Below are the gap between filled and empty levels and maximum atomic spin moment of 7 point defects in crystals that contain selenium. They come from HSE06 calculations in VASP. Before these calculations, all structures had been relaxed with PBE.

| crystal | crystal structure | defect | gap between filled and empty levels (eV) | max. spin moment of an atom (μB) |
|---|---|---|---|---|
| Sn3Se4S2 | – | Fe-doped, sheet, cell of 27 atoms | 1.399 | 2.638 |
| ScSb3Te4Se2 | – | Ti-doped, sheet, cell of 20 atoms | 1.174 | 0.913 |
| Mg3Te2Se | P6_3mc | In-doped, cell of 36 atoms | 0.315 | 0.253 |
| Cd2TeSe | P-4m2 | As-doped, cell of 32 atoms | 0.094 | 0.214 |
| BiSbTe2Se | – | Sb vacancy, sheet, cell of 34 atoms | 0.191 | 0.182 |
| WSeS | – | Sb-doped, sheet, cell of 36 atoms | 0.323 | 0.132 |
| PbSe | rock salt | Pb vacancy, cell of 31 atoms | 0.000 | 0.102 |

The largest gap between filled and empty levels in the table belongs to Fe-doped Sn3Se4S2 (1.399 eV). The smallest gap between filled and empty levels belongs to the Pb vacancy in PbSe (0.000 eV). A trend links the two properties. When the maximum atomic spin moment is larger, the gap between filled and empty levels is usually larger as well. Compare As-doped Cd2TeSe with Sb-doped WSeS. The maximum atomic spin moment of As-doped Cd2TeSe is larger, at 0.214 μB against 0.132 μB. But its gap between filled and empty levels is smaller, at 0.094 eV against 0.323 eV.